## Overview of distance to the site's neighbours, substitution energy and maximum gap near the Fermi level for yttrium-doped crystals

The table below lists the distance to the site's neighbours, substitution energy and maximum gap near the Fermi level of 7 yttrium-doped crystals, all calculated with HSE06 in the unnamed code.

```
crystal  crystal structure                     defect  mean distance to neighbours (Å)  substitution energy (eV)  max. gap near the Fermi level (eV)
SrTiO3              I4/mcm  Y-doped, cell of 40 atoms                             2.67                      -0.2                                3.48
Sc4C3                I-43d  Y-doped, cell of 56 atoms                             2.37                       0.8                                1.03
SrSc2O4               Cmcm  Y-doped, cell of 42 atoms                             2.37                      -0.3                                4.18
ScN              rock salt  Y-doped, cell of 54 atoms                             2.32                       1.1                                0.91
ScNbO4                P2/c  Y-doped, cell of 24 atoms                             2.24                      -0.1                                5.22
CuScO2            P6_3/mmc  Y-doped, cell of 32 atoms                             2.23                       0.4                                3.62
HfNb3O6                R-3  Y-doped, cell of 40 atoms                             2.22                       0.6                                1.27
```

The highest substitution energy in the table belongs to Y-doped ScN (1.1 eV), the lowest substitution energy to Y-doped SrSc2O4 (-0.3 eV). On the whole, the maximum gap near the Fermi level and the substitution energy move in opposite directions: a larger maximum gap near the Fermi level tends to come with a lower substitution energy. Y-doped ScNbO4 and Y-doped SrTiO3 go the other way. Although the maximum gap near the Fermi level of Y-doped ScNbO4 (5.22 eV) is larger than that of Y-doped SrTiO3 (3.48 eV), the substitution energy of Y-doped ScNbO4 (-0.1 eV) is higher than that of Y-doped SrTiO3 (-0.2 eV). The defect energies refer to neutral defects, with atoms taken from or given to the pure elements.